## Worked example: effective electron mass and effective hole mass of crystals of space group P4/mmm that contain oxygen

Here we look at 7 crystals of space group P4/mmm that contain oxygen. Their effective electron mass and effective hole mass were calculated with PBE, using GPAW 26.7.0, and are collected in the table. The atomic positions and cell shapes come from an earlier relaxation with r2SCAN. The mean atomic mass is taken from the formula, not computed in the calculations.

| crystal | electron mass (mₑ) | hole mass (mₑ) | mean atomic mass (u) |
|---|---|---|---|
| Ba2ZrTiO6 | 0.61 | 1.272 | 51 |
| Ba2HfTiO6 | 0.65 | 1.240 | 60 |
| Ba2TiPbO6 | 0.30 | 1.229 | 63 |
| Ba2TiSnO6 | 0.40 | 1.090 | 54 |
| SrZrAl2O6 | 0.62 | 0.797 | 33 |
| CaZrAl2O6 | 0.61 | 0.775 | 28 |
| Ca2SO | 0.43 | 0.764 | 32 |

In this set, no crystal has an effective electron mass above that of Ba2HfTiO6 (0.65 mₑ), and none has one below that of Ba2TiPbO6 (0.30 mₑ). Comparing the effective electron mass and the mean atomic mass column, we find no clear trend between them.

Whether all of these crystals can be made is not something such calculations reveal. Some have only been studied on paper.